**Computed mean nearest-neighbour distance, maximum zone-centre phonon frequency without LO shift, minimum optical phonon frequency and formation energy for a set of crystals of space group P3m1**

For 15 crystals of space group P3m1, the mean nearest-neighbour distance, maximum zone-centre phonon frequency without LO shift, minimum optical phonon frequency and formation energy were calculated with PET-OMat-S, using UPET. The results are given in the table below.

| crystal | mean nearest-neighbour distance (Å) | max. phonon at Γ, no LO shift (cm⁻¹) | min. optical phonon at Γ (cm⁻¹) | formation energy (eV/atom) |
|---|---|---|---|---|
| Mg2Zn2TeS3 | 2.45 | 370 | 37.8 | -0.912 |
| InAg2Au | 2.90 | 153 | 47.6 | -0.005 |
| Al3CoPt4 | 2.55 | 373 | 37.2 | -0.555 |
| NiPd | 2.56 | 271 | 56.1 | 0.052 |
| Al6CoNiCu2 | 2.43 | 364 | 95.5 | -0.416 |
| HfSi3Ge2C2 | 2.13 | 708 | 59.0 | 0.156 |
| TiTaMoP3 | 2.50 | 413 | 132.4 | -0.884 |
| Al3P2N | 2.14 | 656 | 90.2 | -0.607 |
| Co2BrN | 1.98 | 568 | 96.6 | 0.157 |
| InAgSe2 | 2.62 | 203 | 32.4 | -0.358 |
| TiTaW | 2.74 | 204 | 49.0 | 0.291 |
| ZnBeSe2 | 2.31 | 496 | 74.7 | -0.710 |
| InB2N3 | 1.63 | 1228 | 65.8 | -0.097 |
| CoNiPI | 2.23 | 398 | 82.0 | 0.008 |
| MgZn3SeS3 | 2.38 | 351 | 44.3 | -0.926 |

The mean nearest-neighbour distance ranges from 1.63 Å for InB2N3 to 2.90 Å for InAg2Au. In most cases, a higher maximum zone-centre phonon frequency without LO shift goes together with a smaller mean nearest-neighbour distance. Compare Al3CoPt4 and MgZn3SeS3: the maximum zone-centre phonon frequency without LO shift is higher for Al3CoPt4 (373 cm⁻¹ as opposed to 351 cm⁻¹), yet the mean nearest-neighbour distance of Al3CoPt4 is larger, at 2.55 Å against 2.38 Å.